This entry gives maximum shift of a host atom and defect formation energy for 6 point defects in crystals that contain gallium. The values come from PBEsol calculations in the unnamed plane-wave code.

| crystal | crystal structure | defect | max. shift of a host atom (Å) | defect formation energy (eV) |
|---|---|---|---|---|
| Ba2NbGaO6 | P4/mmm | Nb vacancy, cell of 39 atoms | 0.4 | 15.34 |
| Li3AlGa2O6 | Cm | O vacancy (site 3 of 4), cell of 35 atoms | 0.2 | 5.07 |
| Ga4InP5 | R3m | Ga vacancy (site 2 of 4), cell of 29 atoms | 0.2 | 4.38 |
| GaInSb2 | R3m | Sb-on-Ga antisite (site 1 of 2), cell of 32 atoms | 0.3 | 1.35 |
| Ga6SbAsP4 | C222 | As-on-P antisite (site 2 of 2), cell of 48 atoms | 0.1 | 0.13 |
| AlGaInSb3 | Cm | Ga-on-In antisite, cell of 36 atoms | 0.1 | -0.05 |

A higher defect formation energy mostly goes with a larger maximum shift of a host atom in this table. An example that breaks the trend is the O vacancy in Li3AlGa2O6, whose defect formation energy of 5.07 eV is higher than the 1.35 eV of the Sb-on-Ga antisite in GaInSb2, but whose maximum shift of a host atom of 0.2 Å is smaller than the 0.3 Å of the Sb-on-Ga antisite in GaInSb2. The mean defect formation energy is 0.48 eV over the 3 crystals that contain antimony. Over the others it is 8.26 eV. For defect formation energy, the top value is 15.34 eV, for the Nb vacancy in Ba2NbGaO6. The bottom value is -0.05 eV, for the Ga-on-In antisite in AlGaInSb3. All defects are neutral. Energies refer to exchange of atoms with the pure elements.